Calculated values of formation energy and effective hole mass for crystals that contain antimony

Calculations with PBE in SIESTA were carried out for 6 crystals that contain antimony. The resulting formation energy and effective hole mass are summarized in the table.

| crystal | formation energy (eV/atom) | hole mass (mₑ) |
|---|---|---|
| Al6BiSbAs4 (C222) | -0.3222 | 0.2 |
| Al6Sb4AsP (C222) | -0.2817 | 0.2 |
| Al4SbAs2P (Pm) | -0.4160 | 0.2 |
| Sr4Sb2O (I4/mmm) | -1.7028 | 0.3 |
| Al3Ga2SbP4 (Cm) | -0.4392 | 0.3 |
| NbPb2SbO6 (Amm2) | -1.6403 | 0.5 |

- In most cases, the formation energy is lower where the effective hole mass is larger.
- Counter to the trend, NbPb2SbO6 shows a formation energy of -1.6403 eV/atom, which is higher than the -1.7028 eV/atom found for Sr4Sb2O, even though NbPb2SbO6 has the larger effective hole mass (0.5 mₑ against 0.3 mₑ).
- Averaged over the 3 crystals that contain arsenic, the formation energy is -0.3400 eV/atom. For the other crystals, the average is -1.2608 eV/atom.